Here are 11 crystals of space group Pm that contain nitrogen with their band gap, effective hole mass and density. Every value comes from a PBE calculation in VASP 6.6.1.

| crystal | band gap (eV) | hole mass (mₑ) | density (g/cm³) |
|---|---|---|---|
| Al3GaIn4N8 | 0.734 | 0.4 | 5.612 |
| V3Sb3N8 | 0.716 | 0.8 | 4.348 |
| ZrSi3Ge2N8 | 2.303 | 1.3 | 4.140 |
| Al3Ga3In2N8 | 0.999 | 0.6 | 5.310 |
| Al4Ga3BN8 | 3.028 | 0.7 | 4.367 |
| YScAl4N6 | 1.457 | 0.6 | 4.191 |
| ScAl3N4 | 3.482 | 3.2 | 3.268 |
| Y4Sc2GaInN8 | 0.757 | 0.6 | 5.876 |
| Ga5InN6 | 0.888 | 0.3 | 6.088 |
| Ga3InN4 | 0.824 | 0.3 | 6.172 |
| Al2BAsN4 | 1.310 | 1.3 | 4.159 |

Looking at density, the range runs from 3.268 g/cm³ for ScAl3N4 up to 6.172 g/cm³ for Ga3InN4. Crystals with a higher density tend to have a smaller effective hole mass, though not in every case. Compare Al4Ga3BN8 and YScAl4N6. The density of Al4Ga3BN8 is higher (4.367 g/cm³ against 4.191 g/cm³), but its effective hole mass is larger (0.7 mₑ against 0.6 mₑ). For the 5 crystals that contain indium, the mean density comes to 5.812 g/cm³. The others average 4.079 g/cm³. With PBE, volumes tend to be slightly too large, which makes the densities slightly too low.